Table 1 lists the outward shift of the neighbours, gap between filled and empty levels, defect formation energy and maximum shift of a host atom of 11 sulfur vacancies, calculated at the rev-vdW-DF2 level with VASP.

```
crystal    crystal structure                                                               defect  mean outward shift of neighbours (Å)  gap between filled and empty levels (eV)  defect formation energy (eV)  max. shift of a host atom (Å)
GeSb2S4                  R3m                            S vacancy (site 4 of 4), cell of 27 atoms                                −0.112                                       0.1                           1.7                            0.1
ZnIn2S4               P6_3mc                  S vacancy (next to 3 In and 1 Zn), cell of 41 atoms                                −0.046                                       0.3                           1.8                            1.4
ZnCdHgS3                  C2                            S vacancy (site 4 of 4), cell of 23 atoms                                −0.155                                       0.8                           2.4                            1.1
Ga3InS4                 P3m1                            S vacancy (site 4 of 4), cell of 31 atoms                                −0.137                                       0.4                           3.1                            0.1
Sr2Pb2SO3               Fmm2                                          S vacancy, cell of 31 atoms                                −0.189                                       0.0                           3.1                            0.7
MoS2                P6_3/mmc                                          S vacancy, cell of 23 atoms                                −0.026                                       0.3                           3.2                            0.0
Mo4Se5S3                P3m1                            S vacancy (site 3 of 3), cell of 35 atoms                                 0.023                                       0.0                           3.4                            0.1
WMoTeS3                 P3m1                            S vacancy (site 1 of 3), cell of 23 atoms                                −0.076                                       0.1                           3.5                            0.1
MoTeS                  P-3m1  S vacancy, +3% biaxial strain in the (0001) plane, cell of 23 atoms                                 0.009                                       0.0                           3.6                            0.1
Mo2TeSe2S               P3m1                                          S vacancy, cell of 23 atoms                                −0.009                                       0.0                           3.7                            0.1
W3MoSe5S3               P3m1                            S vacancy (site 2 of 3), cell of 35 atoms                                −0.023                                       0.1                           3.7                            0.0
```

The 6 crystals that contain molybdenum have a mean defect formation energy of 3.5 eV, compared with 2.4 eV for the rest. Crystals with a higher defect formation energy tend to have a larger outward shift of the neighbours as well. One departure from this trend involves the S vacancy in Sr2Pb2SO3 and the S vacancy in GeSb2S4: although the defect formation energy of the S vacancy in Sr2Pb2SO3 is higher (3.1 eV versus 1.7 eV), its outward shift of the neighbours, −0.189 Å, is smaller than that of the S vacancy in GeSb2S4, −0.112 Å. In the S vacancy in W3MoSe5S3 and the S vacancy in Mo4Se5S3 we find one more exception: the S vacancy in W3MoSe5S3 has the higher defect formation energy (3.7 eV vs. 3.4 eV), while its outward shift of the neighbours is smaller (−0.023 Å vs. 0.023 Å). Here, the defects carry no charge, and the energies refer to exchange of atoms with the pure elements.